Here are the minimum optical phonon frequency, Debye temperature and elastic constant C12 of 10 crystals that contain barium, as obtained from SevenNet-l3i5 calculations with SevenNet.

```
crystal            structure  min. optical phonon at Γ (cm⁻¹)  elastic Debye temperature (K)  C12 (GPa)
Ba2TiSnO6              Fm-3m                              116                            521         96
BaSrIrO4                I4mm                               59                            346         65
BaSrNF                   R3m                               74                            273         26
BaFe2AsP                I4mm                               79                            302         50
BaAl4Si3              P4/mmm                               39                            190         29
BaCa4Si3              P4/mmm                               50                            286         27
BaTiO3      cubic perovskite                             -236                            572        107
Ba3Ti2TaO9            P4/mmm                               61                            490         99
Ba2SrNb3O9             P-3m1                               67                            479        113
Ba2ZrNbO6              Fm-3m                               90                            463         91
```

There is a tendency for the elastic constant C12 to be higher where the Debye temperature is higher. Ba2TiSnO6 has a higher Debye temperature than Ba2SrNb3O9 (521 K vs. 479 K), yet the elastic constant C12 of Ba2TiSnO6 is lower: 96 GPa vs. 113 GPa. The Debye temperature ranges from 190 K for BaAl4Si3 up to 572 K for BaTiO3.

Negative entries in this table are imaginary frequencies written with a minus sign. Their presence shows that the structure is not stable as given. Not all of these crystals are necessarily possible to make, and calculations like these cannot decide that. Some exist only on paper.